For 14 crystals of space group I4_1/amd, the volume per atom and density listed here were obtained from calculations with MACE-MPA-0, carried out in MACE. The mean atomic mass is not a result of the calculations. It follows directly from the chemical formula.

```
crystal  mean atomic mass (u)  volume per atom (Å³)  density (g/cm³)
MnB                        33                   7.8             6.98
MgCu2                      50                  14.6             5.75
CaCrO4                     26                  14.4             3.00
ZnCdO2                     52                  12.0             7.29
LuPO4                      45                  11.7             6.40
BaCu2O2                    59                  16.9             5.83
NaCeO2                     49                  15.7             5.16
LiTiO2                     22                   9.1             3.97
LiZn                       36                  14.7             4.09
TiAg                       78                  17.4             7.41
NdAgO2                     71                  16.2             7.26
NbBO4                      28                   9.2             5.05
NaBiTe2                   122                  33.1             6.11
CoPtSi4                    61                  14.6             6.96
```

The volume per atom generally increases with the mean atomic mass. Where the mean atomic mass is higher, the volume per atom is for the most part larger too. An exception is found in ZnCdO2 and LiZn. The mean atomic mass of ZnCdO2 is higher (52 u against 36 u), but its volume per atom, at 12.0 Å³, is smaller than that of LiZn, at 14.7 Å³. The largest volume per atom in the table belongs to NaBiTe2 (33.1 Å³). The smallest is that of MnB (7.8 Å³).